Crystals that contain antimony: volume per atom and effective hole mass

Using SIESTA 5.4.2 with LDA, we calculated the volume per atom and effective hole mass of 6 crystals that contain antimony. The table summarises these values. We should keep in mind that the mean atomic mass comes from the formula alone, not from the calculations.

| crystal | mean atomic mass (u) | volume per atom (Å³) | hole mass (mₑ) |
|---|---|---|---|
| ZnSiSbAs (I2_12_12_1) | 73 | 23.965 | 0.09 |
| TaSbC2 (R3m) | 82 | 17.989 | 0.52 |
| Sb2TeS2 (R3m) | 87 | 25.685 | 0.16 |
| Ga2BSbAs2 (P3m1) | 70 | 20.824 | 0.14 |
| ScGe2SbTe5 (P3m1) | 106 | 28.017 | 0.08 |
| NaSbN2 (R-3m) | 43 | 12.486 | 1.66 |

The largest volume per atom in the table belongs to ScGe2SbTe5 (28.017 Å³). The smallest volume per atom belongs to NaSbN2 (12.486 Å³). Crystals with a larger effective hole mass mostly have a smaller volume per atom, although this is a tendency rather than a strict rule. Compare Sb2TeS2 with ZnSiSbAs. Although the effective hole mass of Sb2TeS2 (0.16 mₑ) is larger than that of ZnSiSbAs (0.09 mₑ), the volume per atom of Sb2TeS2 (25.685 Å³) is larger than that of ZnSiSbAs (23.965 Å³).

Calculations of this kind do not tell us whether all of these crystals can actually be made. Some of them exist only on paper.